# Calculated shear modulus and elastic constant C44 for crystals of space group P3m1

The table lists the shear modulus and elastic constant C44 of 11 crystals of space group P3m1, all calculated with PET-MAD-S 1.6 in UPET.

```
crystal	shear modulus (GPa)	C44 (GPa)
Cd2HgSe3	14.29	12.32
AlCuAg	34.64	32.84
Ga5GePb2	15.30	10.83
GaCuSeS	25.93	24.32
PdPtSbAs	23.37	14.54
Si4SnC5	148.76	122.14
TaW3CN3	142.96	111.16
Ga2PN	62.11	53.51
Cd2SiGeN4	57.20	45.59
Zn5Hg3SeS7	23.13	19.61
ScAlGaN3	148.34	124.25
```

The shear modulus and the elastic constant C44 largely go together: a higher shear modulus usually comes with a higher elastic constant C44. Ga5GePb2 and Cd2HgSe3 provide a counterexample. The shear modulus of Ga5GePb2 is higher (15.30 GPa against 14.29 GPa), but the elastic constant C44 of Ga5GePb2 is lower (10.83 GPa against 12.32 GPa). If we separate the 4 crystals that contain nitrogen from the rest, their mean shear modulus is 102.65 GPa, compared with 40.77 GPa for the rest. At 148.76 GPa, the shear modulus of Si4SnC5 is the highest in the table. At the other end stands Cd2HgSe3, whose shear modulus of 14.29 GPa is the lowest.